**Crystals that contain magnesium, calculated elastic constant C11 and volume per atom**

The following table contains calculated elastic constant C11 and volume per atom for 13 crystals that contain magnesium. The calculations used LDA as implemented in SIESTA.

```
crystal             C11 (GPa)  volume per atom (Å³)
MgHg2AsP (P3m1)          94.7                20.653
MgCd2Se3 (P3m1)          85.0                26.522
MgPbS2 (P3m1)            54.1                27.535
MgHgS2 (P6_3mc)          85.4                23.771
MgZnPI (P3m1)            72.8                26.447
MgBr2 (CdI2 type)        65.1                25.190
MgI2 (CdI2 type)         53.0                32.598
Mg3NiO4 (Pm-3m)         371.2                 8.845
MgZnSe2 (P3m1)           85.0                24.038
SrMg2Bi2 (P-3m1)         77.3                30.404
MgCdTe2 (I-42d)          53.2                32.436
MgCl2 (CdI2 type)        77.4                20.958
Mg2ZnCdO4 (P4/mmm)      301.9                10.291
```

The table shows a tendency for the elastic constant C11 and the volume per atom to vary in opposite directions. MgCd2Se3 and MgBr2 are one exception. MgCd2Se3 has the higher elastic constant C11 of the two, 85.0 GPa compared with 65.1 GPa, while its volume per atom, 26.522 Å³, is larger than that of MgBr2, 25.190 Å³. The volumes here were calculated with LDA, which typically yields values slightly below the measured ones and hence slightly high densities.